For 7 crystals of two elements, we calculated basal-plane Drude plasma energy, Young's modulus and c-axis product of resistivity and mean free path with PBE as implemented in VASP, and the results are collected below.

```
crystal           basal-plane Drude plasma energy (eV)  Young's modulus (GPa)  c-axis product of resistivity and mean free path (×10⁻¹⁶ Ω m²)
NiAu (P4/mmm)                                      5.5                   83.5                                                           6.632
NiPd (P-3m1)                                       5.8                  137.5                                                           7.317
CoCu (P4/mmm)                                      6.3                  142.4                                                           8.128
AlNi (R-3m)                                        5.7                  160.0                                                           8.860
AlAg (R-3m)                                        7.5                   58.9                                                          10.843
AlRh (CsCl type)                                   4.8                  237.7                                                          17.153
NbAs (NiAs type)                                   2.4                  230.9                                                          24.699
```

Looking at the Young's modulus, AlRh sits at the top with 237.7 GPa, while AlAg is at the bottom with 58.9 GPa. There is a clear tendency in the table for a higher basal-plane Drude plasma energy to come with a lower Young's modulus. The tendency does not hold for CoCu and NiAu. The basal-plane Drude plasma energy is 6.3 eV for CoCu and 5.5 eV for NiAu, while the Young's modulus is 142.4 GPa and 83.5 GPa respectively, so the Young's modulus of CoCu is higher.